This table holds the calculated elastic constant C13, minimum optical phonon frequency and elastic constant C33 of 10 crystals that contain silicon. The calculations were done in SevenNet at the SevenNet-0 level.

| crystal | C13 (GPa) | min. optical phonon at Γ (cm⁻¹) | C33 (GPa) |
|---|---|---|---|
| CoPdW8Si2 (P422) | 202.57 | 61 | 337.1 |
| Ni3RuSi4 (R3) | 158.11 | 101 | 235.2 |
| CoPdRu2Si8 (R-3m) | 155.38 | 30 | 215.3 |
| CoNiPtSi6 (P3m1) | 153.73 | 35 | 202.3 |
| Co2PdSi6 (P-3m1) | 150.37 | 52 | 216.8 |
| HfTiSiGeO8 (I-4m2) | 146.18 | 113 | 446.9 |
| ZrCo2Si6 (I4/mmm) | 143.22 | 88 | 236.4 |
| HfNbIn2Si2 (P-3m1) | 83.54 | −39 | 188.6 |
| BaHfFe2Si2 (P4mm) | 37.36 | 69 | 68.0 |
| K2Sr2Si2O7 (P-3) | −2.90 | −149 | 56.7 |

- Of all crystals here, K2Sr2Si2O7 comes out with the lowest minimum optical phonon frequency, −149 cm⁻¹. At the other end is HfTiSiGeO8, with 113 cm⁻¹.
- On the whole, a higher elastic constant C33 tends to come with a higher minimum optical phonon frequency.
- This does not hold for CoPdRu2Si8 and BaHfFe2Si2. The elastic constant C33 of CoPdRu2Si8 is higher (215.3 GPa against 68.0 GPa), but its minimum optical phonon frequency of 30 cm⁻¹ is lower than the 69 cm⁻¹ of BaHfFe2Si2.
- Compare CoPdW8Si2 with Ni3RuSi4 as well: with 337.1 GPa against 235.2 GPa, CoPdW8Si2 has the higher elastic constant C33, but with 61 cm⁻¹ against 101 cm⁻¹, its minimum optical phonon frequency is lower.

Some of the phonon frequencies in the table may be negative. These are imaginary frequencies written with a minus sign, and they show that the structure is not stable as given. Keep in mind that calculations like these don't show whether all of these crystals can actually be made. Some of them exist only on paper.